## Results for crystals that contain platinum: volume per atom, degree of spin polarisation near the Fermi level and density of states near the Fermi level

The table below lists the volume per atom, degree of spin polarisation near the Fermi level and density of states near the Fermi level of 11 crystals that contain platinum, as they were calculated with optB88-vdW in SIESTA.

```
crystal             volume per atom (Å³)  degree of spin polarisation (%)  DOS within 0.2 eV of the Fermi level (states/eV per atom)
FeCoNiPt (Pmmm)                     12.4                               50                                                      0.740
Fe3Co3Pt2 (Pmmm)                    12.7                               60                                                      0.984
CoNiPt2 (Cm)                        13.5                               61                                                      1.242
FePt (P4/mmm)                       14.1                               44                                                      0.682
AlFePtRh (Pmmm)                     14.2                               74                                                      0.802
NiPt3 (Cu3Au type)                  14.7                               44                                                      1.685
CoPt3 (Cu3Au type)                  14.7                               47                                                      1.474
CrPt3 (Cu3Au type)                  15.1                               55                                                      1.318
FePt3 (Cu3Au type)                  15.1                               44                                                      1.140
MnPt3 (Cu3Au type)                  15.2                               18                                                      0.815
PtReTe4 (P2/m)                      27.1                               12                                                      0.681
```

As a tendency, the volume per atom decreased across the table as the degree of spin polarisation near the Fermi level increased. This did not hold for AlFePtRh and FeCoNiPt. The degree of spin polarisation near the Fermi level of AlFePtRh was higher (74 % against 50 %), while its volume per atom was larger (14.2 Å³ against 12.4 Å³). The values of the degree of spin polarisation near the Fermi level spanned the range between PtReTe4, with 12 %, and AlFePtRh, with 74 %.